**A table of band gap and density for crystals that contain arsenic**

We calculated the band gap and density of 14 crystals that contain arsenic with optPBE-vdW, using VASP, and collected the results in the table below.

| crystal | structure | band gap (eV) | density (g/cm³) |
|---|---|---|---|
| Al3SbAsP | Cm | 1.06 | 3.448 |
| Cs2Ca2AsP | P4mm | 1.62 | 3.452 |
| Cs4Ca4SbAs2P | I4mm | 1.57 | 3.568 |
| Cs2Ca2SbAs | P4mm | 1.57 | 3.703 |
| Ga3SbAsP | Cm | 0.00 | 4.844 |
| B3SbAsP | Cm | 0.77 | 4.897 |
| GaAs | zinc blende | 0.00 | 4.991 |
| Y3AgAs2Te2 | P-4m2 | 1.00 | 5.022 |
| As4SeS | P-3m1 | 0.00 | 5.026 |
| In3SbAsP | Cm | 0.00 | 5.107 |
| ZnSnAs2 | I-42d | 0.00 | 5.185 |
| Ga3AgAs2Te2 | P-4m2 | 0.00 | 5.363 |
| La2AsN | P4/nmm | 0.00 | 6.019 |
| AgBi3As2Te2 | P-4m2 | 0.00 | 6.218 |

As a rule, a larger band gap comes with a lower density here, with some exceptions. Y3AgAs2Te2 and Ga3SbAsP are an exception. Y3AgAs2Te2 has a larger band gap than Ga3SbAsP (1.00 eV and 0.00 eV), but a higher density (5.022 g/cm³ and 4.844 g/cm³). In the table, 3 crystals contain calcium. Their mean density is 3.574 g/cm³, compared with 5.102 g/cm³ for the rest.